Films that contain copper: density of states near the Fermi level and net spin moment per atom

Listed below are 8 films that contain copper with their density of states near the Fermi level and net spin moment per atom, as calculated with RPBE in GPAW 26.7.0. The geometries used here came from an earlier relaxation with PBEsol.

```
crystal             crystal structure                     film  DOS within 0.2 eV of the Fermi level (states/eV per atom)  net moment per atom (μB)
Co3Cu2Si4(110)                      –  11 Å, Cu at the surface                                                       0.56                     0.046
CoCu2(100)                       C2/m                    6.1 Å                                                       0.99                     0.524
MgFeCuMo(110)                    P4mm                    3.7 Å                                                       0.63                     0.659
CoNiCu(100)                         –  12 Å, Co at the surface                                                       1.01                     0.742
CoCu(11-20)                   WC type                    9.9 Å                                                       1.01                     0.814
Co3CuAg2(11-20)                     –   8 Å, Cu at the surface                                                       0.95                     0.846
Mn2FeCuPd2Si2(110)                  –   8 Å, Cu at the surface                                                       0.49                     1.144
FeCu(110)                      P4/mmm                    7.0 Å                                                       0.80                     1.372
```

No crystal in the table exceeded FeCu(110) in net spin moment per atom, which came to 1.372 μB, and none fell below Co3Cu2Si4(110), at 0.046 μB. Between the net spin moment per atom and the density of states near the Fermi level, the table revealed no consistent tendency. Averaged over the 3 crystals that contain iron, the net spin moment per atom was 1.058 μB, and over the rest 0.594 μB.